Table of change in volume per atom, distance to the site's neighbours and substitution energy for manganese-doped crystals

I ran PBEsol calculations in Quantum ESPRESSO 7.5 for 6 manganese-doped crystals, and the table gives their change in volume per atom, distance to the site's neighbours and substitution energy.

| crystal | crystal structure | defect | change in volume (%) | mean distance to neighbours (Å) | substitution energy (eV) |
|---|---|---|---|---|---|
| SrTiO3 | cubic perovskite | Mn-doped, cell of 40 atoms | -1.2 | 1.903 | 4.3 |
| Au | I4/mmm | Mn-doped, +1.6% biaxial strain in the (001) plane, cell of 27 atoms | -1.0 | 2.830 | 2.1 |
| Ru4Si3Ge | R3 | Mn-doped, cell of 32 atoms | -0.8 | 2.662 | 0.5 |
| CrFeO3 | R32 | Mn-doped, cell of 40 atoms | -0.1 | 1.952 | 0.7 |
| Fe5Co3 | Im-3m | Mn-doped, cell of 32 atoms | 0.0 | 2.425 | 0.6 |
| CoNiB2 | C2/m | Mn-doped, cell of 24 atoms | 0.0 | 2.090 | -0.6 |

The substitution energy and the change in volume per atom tend to move in opposite directions in this set. Mn-doped CrFeO3 does not follow this: its substitution energy is higher than that of Mn-doped Ru4Si3Ge (0.7 eV against 0.5 eV), yet its change in volume per atom is larger (-0.1 % against -0.8 %).

All defects here are neutral. Their energies refer to atoms exchanged with the pure elements.